**Density and elastic constant C33 computed for crystals that contain silicon**

This table lists the density and elastic constant C33 of 11 crystals that contain silicon, calculated with PET-OMAD-S in UPET.

| crystal | density (g/cm³) | C33 (GPa) |
|---|---|---|
| TaNbSi (P3m1) | 9.7 | 275.9 |
| CaGaSiH (P3m1) | 3.5 | 66.6 |
| AlAgSi (P4/nmm) | 5.4 | 144.3 |
| Hf4ZnSi (I422) | 12.1 | 173.4 |
| Ta2Si (I4/mcm) | 13.6 | 263.9 |
| Hf2Si2SeS (P4mm) | 8.6 | 175.3 |
| TaSiGe2 (P-4m2) | 6.5 | 144.7 |
| Si3Sn5 (P3m1) | 4.9 | 98.5 |
| Hf3Ti2Si3 (P6_3/mcm) | 8.9 | 258.4 |
| Ca2SiSnP4 (I-4) | 3.1 | 33.3 |
| SiPb3S8 (R-3m) | 5.4 | 82.4 |

As a tendency, the elastic constant C33 is higher for crystals whose density is higher. Hf4ZnSi and Hf3Ti2Si3 run against the tendency: with a density of 12.1 g/cm³ against 8.9 g/cm³, Hf4ZnSi has the higher density, whereas its elastic constant C33, 173.4 GPa against 258.4 GPa, is lower. Within the table, the elastic constant C33 is highest for TaNbSi, at 275.9 GPa, and lowest for Ca2SiSnP4, at 33.3 GPa. Separating the 3 crystals that contain tantalum from the others gives mean values of the elastic constant C33 of 228.2 GPa and 129.0 GPa, respectively.